Here the calculated density of states near the Fermi level, net spin moment per atom and density are shown for 20 crystals that contain iron. The values come from PBE calculations carried out in Quantum ESPRESSO.

```
crystal	structure	DOS within 0.2 eV of the Fermi level (states/eV per atom)	net moment per atom (μB)	density (g/cm³)
FeCoB	Fmmm	0.721	1.035	7.852
Fe2Ni	cubic Laves	0.832	1.661	8.054
FeRu	CsCl type	1.475	1.602	9.985
FeCo2	P-3m1	0.964	1.978	8.541
SrFeO3	cubic perovskite	0.216	0.712	5.571
FeNi3PdPt3	P-4m2	0.951	0.816	14.211
Sc3FeC4	Immm	0.377	0.073	4.454
FeNiC2O6	R-3	0.460	0.600	4.074
MnFePt2	I-4m2	0.647	0.135	14.458
FePd2	P-3m1	0.787	1.223	10.278
MnFe2	Fmmm	1.136	1.724	8.199
FePd3	Cu3Au type	0.834	1.093	10.572
Fe2Ru	Fmmm	1.049	1.925	9.215
FeCoNi2	Cmmm	0.784	1.460	8.666
TiFeAs	P-62m	0.622	0.429	7.122
FeNiO2	P4/mmm	0.905	1.498	6.232
Fe2Co3Ni3	R-3m	1.446	1.577	8.562
Fe5CoRh4	P4/m	0.901	2.141	9.438
Fe5CuRh4	P4/m	0.938	1.962	9.396
FeCoB	Ima2	0.647	1.070	7.814
```

As a general tendency, the net spin moment per atom and the density of states near the Fermi level rise together: crystals whose net spin moment per atom is larger usually have a higher density of states near the Fermi level. This does not hold for Fe5CoRh4 and Fe2Co3Ni3. Although Fe5CoRh4 has the larger net spin moment per atom of the two (2.141 μB against 1.577 μB), its density of states near the Fermi level is lower, at 0.901 states/eV per atom against 1.446 states/eV per atom. Looking at the net spin moment per atom column, Fe5CoRh4 comes out on top with 2.141 μB and Sc3FeC4 at the bottom with 0.073 μB.